## A table of crystals of two elements with their minimum direct gaps

This table holds calculated minimum direct gaps for 9 crystals of two elements. The method was LDA (VWN), run in FLEUR. The geometries come from an earlier relaxation with r2SCAN. Bear in mind that the mean atomic mass is not a computed value. The formula fixes it.

```
crystal	mean atomic mass (u)	minimum direct gap (eV)
Be2C (antifluorite)	10	4.0
YN (P6_3/mmc)	51	0.9
InBr (Cmcm)	97	1.3
SiC (P6_3mc)	20	3.1
ZnSe (zinc blende)	72	1.0
K2Te (antifluorite)	69	2.0
SnO2 (rutile)	50	0.9
Li3Sb (Fm-3m)	36	2.3
AlN (NiAs type)	20	5.2
```

Crystals with a higher mean atomic mass tend to have a smaller minimum direct gap. The rule is not strict. Compare InBr and YN. InBr has the higher mean atomic mass, 97 u against 51 u. But its minimum direct gap, 1.3 eV, is larger than the 0.9 eV of YN.